Results for crystals that contain zinc: mean nearest-neighbour distance and band gap

This table gathers calculated values of the mean nearest-neighbour distance and band gap for 20 crystals that contain zinc. All of them come from PBE calculations run in VASP 6.6.1.

| crystal | structure | mean nearest-neighbour distance (Å) | band gap (eV) |
|---|---|---|---|
| LaZnPt2 | P4/mmm | 2.845 | 0.000 |
| MgZnGa4N4F4 | F-43m | 2.001 | 0.000 |
| ZnHg3Se2S2 | I4/mmm | 2.671 | 0.000 |
| Zn4CuRe3 | Im-3m | 2.627 | 0.000 |
| Zn2SnSbP | P4mm | 2.723 | 0.000 |
| ZnCuS4 | P2_1/c | 2.199 | 0.000 |
| ZnHg2S3 | P3m1 | 2.472 | 0.000 |
| Zn4SnTe4Se | P4mm | 2.827 | 0.000 |
| Mg6ZnSnSe8 | C2/m | 2.746 | 0.279 |
| ZnCd2TeS2 | Imm2 | 2.543 | 0.477 |
| Zn6PbS7 | R3m | 2.391 | 0.617 |
| Zn4Te2SeS | Pmm2 | 2.491 | 0.866 |
| Zn4CdSe5 | I-4m2 | 2.508 | 0.926 |
| MgZn3O4 | Cc | 1.992 | 1.292 |
| LiZnP | half-Heusler | 2.490 | 1.336 |
| Zn3SeS2 | Imm2 | 2.377 | 1.609 |
| MgZnGeSnO6 | R3 | 1.974 | 2.179 |
| Ta2Zn2O7 | C2/m | 1.896 | 3.384 |
| HfZnO3 | C2/m | 1.987 | 3.432 |
| Mg3ZnSi4N8 | P1 | 1.834 | 3.598 |

Among all entries, LaZnPt2 shows the largest mean nearest-neighbour distance and Mg3ZnSi4N8 the smallest mean nearest-neighbour distance, with values of 2.845 Å and 1.834 Å respectively. As a broad tendency, the crystals with a larger band gap are the ones with a smaller mean nearest-neighbour distance, though not in every case. A counterexample appears with Zn4CdSe5 and MgZnGa4N4F4: with 0.926 eV against 0.000 eV, Zn4CdSe5 has the larger band gap, and still its mean nearest-neighbour distance is larger, at 2.508 Å compared with 2.001 Å.